**Maximum gap near the Fermi level and maximum atomic spin moment calculated for point defects in crystals that contain aluminium**

For 11 point defects in crystals that contain aluminium, the maximum gap near the Fermi level and maximum atomic spin moment were calculated with r2SCAN, using GPAW. The results are given in the table below.

| crystal | crystal structure | defect | max. gap near the Fermi level (eV) | max. spin moment of an atom (μB) |
|---|---|---|---|---|
| YAlO3 | R32 | 25% Ti | 2.7 | 0.7 |
| AlInAs2 | Cm | Ti-doped, cell of 24 atoms | 0.7 | 0.7 |
| Al4InN5 | R-3m | N interstitial, cell of 41 atoms | 2.5 | 0.1 |
| Al4GeO8 | C2/m | Cd-doped, cell of 26 atoms | 3.5 | 0.2 |
| AlN | rock salt | Ge-doped, cell of 54 atoms | 2.9 | 0.2 |
| Al2GaSb2As | Imm2 | Sb vacancy, cell of 29 atoms | 0.3 | 0.2 |
| Al2GaInS6 | R3 | Cd-doped, cell of 30 atoms | 1.8 | 0.1 |
| AlPS4 | I-4 | 12.5% Ge | 2.7 | 0.1 |
| Al6P5N | P31m | N interstitial, cell of 37 atoms | 0.9 | 0.2 |
| Al4AsP3 | Amm2 | Sn-doped, cell of 48 atoms | 0.7 | 0.2 |
| Al2SiO5 | P-1 | Cd-doped, cell of 32 atoms | 5.2 | 0.3 |

No consistent pattern links the maximum gap near the Fermi level to the maximum atomic spin moment here.